The 6 films with (010) faces in the table were treated with PBEsol in the unnamed code, and their surface energy, minimum direct gap and mean nearest-neighbour distance are given as calculated.

```
crystal          crystal structure    film  surface energy (J/m²)  minimum direct gap (eV)  mean nearest-neighbour distance (Å)
SbPO4(010)                  P2_1/m  10.9 Å                  0.182                    3.757                                 1.65
AlGaIn4As6(010)                 Cm  18.9 Å                  0.578                    0.515                                 2.52
LaTaO4(010)                   P2/c   5.7 Å                  0.603                    4.318                                 1.96
AlGa4InAs6(010)                 Cm  18.2 Å                  0.655                    0.901                                 2.45
AlIn2P3(010)                  Imm2   6.1 Å                  0.791                    0.927                                 2.44
AlBP2(010)                      Cm   6.6 Å                  1.031                    0.859                                 2.00
```

The smallest minimum direct gap, 0.515 eV, belongs to AlGaIn4As6(010), and the largest, 4.318 eV, to LaTaO4(010). The mean nearest-neighbour distance broadly decreases as the minimum direct gap increases across the table.

LaTaO4(010) is an exception: its minimum direct gap is larger than that of SbPO4(010) (4.318 eV against 3.757 eV), yet its mean nearest-neighbour distance is larger (1.96 Å against 1.65 Å). Crystals that contain indium, 3 in number, average 0.781 eV in minimum direct gap, while the remainder average 2.978 eV.